The table lists change in volume per atom, substitution energy and distance to the site's neighbours for 11 point defects in crystals that contain iridium. All values were calculated with PBEsol in Quantum ESPRESSO.

```
crystal     crystal structure                      defect  change in volume (%)  substitution energy (eV)  mean distance to neighbours (Å)
CaIr2             cubic Laves  Ni-doped, cell of 24 atoms                  -1.0                       0.1                            2.611
BaIr2B2                I4/mmm  Cl-doped, cell of 25 atoms                   2.9                       0.1                            2.716
Ir                        fcc  Pt-doped, cell of 27 atoms                   0.2                       0.3                            2.731
Co3IrSi4                   R3  Pt-doped, cell of 32 atoms                   0.4                       0.5                            2.605
Be2AlGaIr4               R-3m  Ge-doped, cell of 32 atoms                   0.2                       0.9                            2.501
Zr2AuIrSn2                R3m  Ru-doped, cell of 24 atoms                   0.0                       1.4                            2.702
IrRu                     R-3m  Ag-doped, cell of 32 atoms                   0.6                       1.4                            2.737
TiIrO4                   Cmmm  Cl-doped, cell of 24 atoms                   3.1                       2.0                            2.344
Co3IrSi3Ge                 R3  Au-doped, cell of 32 atoms                   1.1                       2.4                            2.648
PtIrO4                   Cmmm  Cl-doped, cell of 24 atoms                   4.4                       2.9                            2.157
HfIrRu2O8                Immm  As-doped, cell of 24 atoms                   5.8                       5.1                            2.359
```

The largest change in volume per atom belongs to As-doped HfIrRu2O8 (5.8 %). The smallest change in volume per atom belongs to Ni-doped CaIr2 (-1.0 %). As a rule, a higher substitution energy goes with a larger change in volume per atom. Some crystals may not follow it. Take Ru-doped Zr2AuIrSn2 and Cl-doped BaIr2B2. Ru-doped Zr2AuIrSn2 has the higher substitution energy, 1.4 eV against 0.1 eV. But its change in volume per atom is smaller, 0.0 % against 2.9 %. Of the crystals listed, 3 contain oxygen. On average their change in volume per atom is 4.4 %, against 0.6 % for the rest.

Each defect is neutral. The energies count atoms as exchanged with the pure elements.